Below are the Young's modulus, elastic constant C13, Poisson's ratio and lattice parameter a of 14 crystals of space group P6_3mc that contain carbon. None of these numbers are measured. They come from PBEsol calculations done in VASP 6.6.1.

```
crystal  Young's modulus (GPa)  C13 (GPa)  Poisson's ratio   a (Å)
LiCSN                       14         11            0.360  4.1659
CuTeCN                      38         25            0.350  4.2714
CuSeCN                      40         32            0.359  3.9898
SnC                        219         55            0.230  3.5574
Si2GeC3                    409         55            0.175  3.1368
SiC                        436         57            0.171  3.0797
Si2PbC3                    282         58            0.219  3.2753
Si2SnC3                    323         62            0.207  3.2374
AlGaCO                     236         78            0.286  3.1202
AlInCO                     226         88            0.272  3.2915
TaGaC2                     166         91            0.330  3.4403
NbGaC2                     156         91            0.336  3.4363
TiSi2C3                    224         92            0.312  3.1391
MoSiC2                     267        124            0.301  3.0919
```

In most cases, a crystal whose Young's modulus is higher has a Poisson's ratio that is lower. The trend does not hold everywhere. MoSiC2 has a higher Young's modulus than SnC (267 GPa vs. 219 GPa), and still its Poisson's ratio (0.301) is higher than that of SnC (0.230). Going down the group in the series Si2GeC3 0.175, Si2SnC3 0.207, Si2PbC3 0.219, the Poisson's ratio rises at every step.